**Density of states near the Fermi level and mean nearest-neighbour distance across crystals of space group P4/mmm**

Calculations with WC in GPAW 26.7.0 supplied the density of states near the Fermi level and mean nearest-neighbour distance shown for the 9 crystals of space group P4/mmm in this table.

| crystal | DOS within 0.2 eV of the Fermi level (states/eV per atom) | mean nearest-neighbour distance (Å) |
|---|---|---|
| LiInO | 0.16 | 2.16 |
| SnSF2 | 0.86 | 2.17 |
| TiTaC2 | 0.30 | 2.18 |
| ZrHfN2 | 0.30 | 2.26 |
| ZnNi | 0.30 | 2.49 |
| Al2Rh | 0.42 | 2.54 |
| Al2Ir | 0.33 | 2.55 |
| WMoGe4 | 0.27 | 2.68 |
| AuSn | 0.43 | 3.03 |

Whatever the density of states near the Fermi level, the mean nearest-neighbour distance varies without any evident dependence on it in this set. At 0.86 states/eV per atom, the density of states near the Fermi level of SnSF2 is the highest listed, whereas that of LiInO, at 0.16 states/eV per atom, is the lowest.